The table below lists the maximum zone-centre phonon frequency without LO shift and minimum optical phonon frequency of 10 crystals of space group Pmm2, all calculated with r2SCAN in VASP 6.6.1.

| crystal | max. phonon at Γ, no LO shift (cm⁻¹) | min. optical phonon at Γ (cm⁻¹) |
|---|---|---|
| NbCd2SbAs4 | 293.3 | 34 |
| VCd2SbAs4 | 335.3 | 41 |
| GaAl3N4 | 765.6 | 199 |
| Si4Ge3Sn | 405.3 | 78 |
| Si7Sn | 503.8 | 88 |
| In4AsP3 | 330.9 | 56 |
| GaIn3As3P | 320.6 | 48 |
| Si2GeSn | 450.7 | 85 |
| TaNb3P4 | 394.7 | 87 |
| TaCd2SbAs4 | 271.1 | 30 |

In most cases a higher minimum optical phonon frequency goes with a higher maximum zone-centre phonon frequency without LO shift. In4AsP3 goes against this. Its minimum optical phonon frequency is higher than that of VCd2SbAs4 (56 cm⁻¹ against 41 cm⁻¹), yet its maximum zone-centre phonon frequency without LO shift is lower (330.9 cm⁻¹ against 335.3 cm⁻¹). Looking at the minimum optical phonon frequency, the two ends of the range are GaAl3N4 at 199 cm⁻¹ and TaCd2SbAs4 at 30 cm⁻¹.